Notes on crystals that contain titanium: maximum atomic spin moments

Calculations with PBE in CP2K give the maximum atomic spin moments of 12 crystals that contain titanium. The table collects the results. Each structure had first been relaxed with a different method, r2SCAN. The mean atomic mass depends only on the formula. It is therefore not an outcome of the calculations.

```
crystal    structure  max. spin moment of an atom (μB)  mean atomic mass (u)
Sc2TiFeO6       Amm2                               3.6                 28.96
BaTiFe2O6         R3                               3.9                 39.29
HfTi2VO8          Cm                               1.0                 37.76
Hf2TiMoO8       Pmm2                               0.4                 52.40
SrTi2B2O7        R32                               1.1                 26.41
La2TiFeO6       Amm2                               3.6                 47.75
Hf2TiVO8          Cm                               1.0                 48.65
ZrTi2VO8          Cm                               1.0                 30.49
HfTi2VO8        Pmm2                               1.1                 37.76
Ti2TaVO8          Cm                               1.9                 37.97
TiFeBi2O6       Amm2                               3.7                 61.77
TiMnO3           R-3                               4.7                 30.16
```

Of all entries, TiMnO3 has the largest maximum atomic spin moment (4.7 μB). At the other end stands Hf2TiMoO8, with 0.4 μB. In this table, the maximum atomic spin moment and the mean atomic mass show no clear relation.